## Work function and density of states near the Fermi level of films that contain hydrogen

This section treats 18 films that contain hydrogen. The table gives their work function and density of states near the Fermi level, each computed with PBEsol in GPAW.

| crystal | crystal structure | film | work function (eV) | DOS within 0.2 eV of the Fermi level (states/eV per atom) |
|---|---|---|---|---|
| CoNi2H3(001) | – | 11 Å, Co at the surface | 4.94 | 0.72 |
| ZrGaH3(001) | Cmcm | 5.5 Å | 4.27 | 0.27 |
| Hf2HC(11-20) | R-3m | 4.9 Å | 3.45 | 0.54 |
| NaMnH4(010) | Cmmm | 10.2 Å | 4.54 | 0.22 |
| Ge3Sn3H2(10-10) | – | 11 Å, H-capped, H at the surface | 4.32 | 0.05 |
| LuH2(110) | fluorite | 7.0 Å | 2.03 | 0.24 |
| VNi2H3(001) | – | 11 Å, V at the surface | 4.26 | 0.61 |
| Nb2HCl(001) | – | 8 Å, Cl at the surface | 4.12 | 1.12 |
| CaNiGeH(100) | P4/nmm | 3.9 Å | 3.88 | 0.53 |
| LiNi2H3(001) | – | 11 Å, Li at the surface | 3.09 | 0.37 |
| Li4RhH4(001) | I4/m | 6.1 Å | 3.20 | 0.18 |
| Ge2Sn2H(0001) | – | 14 Å, H-capped, H at the surface | 4.46 | 0.02 |
| Nb2HBr(001) | – | 8 Å, Br at the surface | 3.82 | 1.11 |
| HfH2(100) | I4/mmm | 6.9 Å | 3.25 | 0.34 |
| Nb2HF(001) | – | 8 Å, F at the surface | 5.13 | 1.07 |
| ZrCoH3(010) | Cmcm | 15.4 Å | 4.83 | 0.45 |
| NbH(001) | I4/mmm | 9.8 Å | 3.89 | 0.96 |
| YZrHCl(11-20) | R3m | 3.5 Å | 3.02 | 1.06 |

The density of states near the Fermi level spans a range from 0.02 states/eV per atom for Ge2Sn2H(0001) to 1.12 states/eV per atom for Nb2HCl(001). Knowing the density of states near the Fermi level of a crystal in this table tells little about its work function.